Table of volume per atom and density for crystals that contain titanium

For 11 crystals that contain titanium, the table gives the volume per atom and density as calculated with CHGNet 0.3.0 in the chgnet package. The mean atomic mass follows from the chemical formula alone and did not need any calculation.

| crystal | structure | volume per atom (Å³) | mean atomic mass (u) | density (g/cm³) |
|---|---|---|---|---|
| Ti2Co3Rh3 | P-4m2 | 13.2 | 72.7 | 9.16 |
| PbTiO3 | I4/mcm | 12.5 | 60.6 | 8.03 |
| TiMoN2 | P-6m2 | 10.0 | 43.0 | 7.16 |
| PbTiO3 | P4mm | 14.5 | 60.6 | 6.95 |
| HfTiO4 | P-42_1m | 11.7 | 48.4 | 6.89 |
| TiNi | P2_1/m | 13.6 | 53.3 | 6.53 |
| TiVCN | P4/mmm | 9.4 | 31.2 | 5.49 |
| Ti4CN3 | Cmmm | 9.7 | 30.7 | 5.24 |
| TiZn3NiSiO8 | R3m | 10.5 | 32.8 | 5.17 |
| TiSe2 | I4_1/amd | 22.9 | 68.6 | 4.98 |
| Ti3VO8 | C222 | 11.7 | 26.9 | 3.82 |

In most cases, a crystal with a higher mean atomic mass also has a larger volume per atom. Compare TiMoN2 with Ti3VO8. The mean atomic mass of TiMoN2 is higher (43.0 u against 26.9 u), while its volume per atom is smaller (10.0 Å³ against 11.7 Å³). A mean volume per atom of 9.7 Å³ is found for the 3 crystals that contain nitrogen, and one of 13.8 Å³ for the others.